Computed band gaps for crystals that contain gallium

For 9 crystals that contain gallium, the band gaps were calculated with revPBE using FLEUR, and the results are given in the table. The calculations were carried out on structures that had already been relaxed with PBEsol. The mean atomic mass is not a result of the calculations but follows directly from the chemical formula.

```
crystal            mean atomic mass (u)  band gap (eV)
AlGaCu2O4 (P-3m1)                    36           1.40
Ga2O3 (R-3c)                         37           2.82
YGa3N4 (P3m1)                        44           1.66
SrGaSiH (P3m1)                       47           0.42
SrGaGeH (P3m1)                       58           0.54
Ga2InAsP2 (P3m1)                     65           0.72
Ga4TeSeS2 (Pm)                       69           1.30
SrGaSnH (P3m1)                       69           0.51
GaInSb2 (I-42d)                     107           0.00
```

Values of the band gap range from 0.00 eV for GaInSb2 to 2.82 eV for Ga2O3. Crystals with a larger band gap tend to have a lower mean atomic mass. The tendency does not hold for Ga4TeSeS2 and SrGaSiH. With a band gap of 1.30 eV, Ga4TeSeS2 exceeds SrGaSiH (0.42 eV), but its mean atomic mass, 69 u, is higher than that of SrGaSiH, 47 u. The 3 crystals that contain hydrogen have a mean band gap of 0.49 eV, compared with 1.32 eV for the remaining crystals. In the sequence SrGaSiH 0.42 eV, SrGaGeH 0.54 eV, SrGaSnH 0.51 eV, only one element changes, moving down its group, yet the band gap neither increases nor decreases throughout. It is generally found that revPBE gives band gaps smaller than those measured. Calculations of this kind do not show whether all of these crystals can be made, and some of them exist only on paper.